**Maximum shift of a host atom and gap between filled and empty levels of tellurium interstitials**

Calculated values of the maximum shift of a host atom and gap between filled and empty levels follow for 6 tellurium interstitials. The method is PBE+D3(BJ), and the program is GPAW.

| crystal | crystal structure | defect | max. shift of a host atom (Å) | gap between filled and empty levels (eV) |
|---|---|---|---|---|
| Te | P3_121 | Te interstitial, cell of 28 atoms | 0.976 | 0.000 |
| Ga3InTe4 | P3m1 | Te interstitial, cell of 33 atoms | 1.335 | 0.104 |
| W2Mo2TeSe7 | P3m1 | Te interstitial, cell of 37 atoms | 1.844 | 0.210 |
| Ga4TeSeS2 | P3m1 | Te interstitial, cell of 33 atoms | 1.496 | 0.254 |
| W4TeSe7 | P3m1 | Te interstitial, cell of 37 atoms | 1.836 | 0.460 |
| GaTeCl | Pnnm | Te interstitial, cell of 25 atoms | 2.038 | 1.367 |

- Highest value of maximum shift of a host atom: the Te interstitial in GaTeCl, 2.038 Å. Lowest value: the Te interstitial in Te, 0.976 Å.
- The maximum shift of a host atom and the gap between filled and empty levels tend to rise together.
- Compare the Te interstitial in W2Mo2TeSe7 with the Te interstitial in Ga4TeSeS2: the maximum shift of a host atom is 1.844 Å and 1.496 Å, so the Te interstitial in W2Mo2TeSe7 has the larger maximum shift of a host atom. The gap between filled and empty levels of the Te interstitial in W2Mo2TeSe7 (0.210 eV) is nevertheless smaller than that of the Te interstitial in Ga4TeSeS2 (0.254 eV).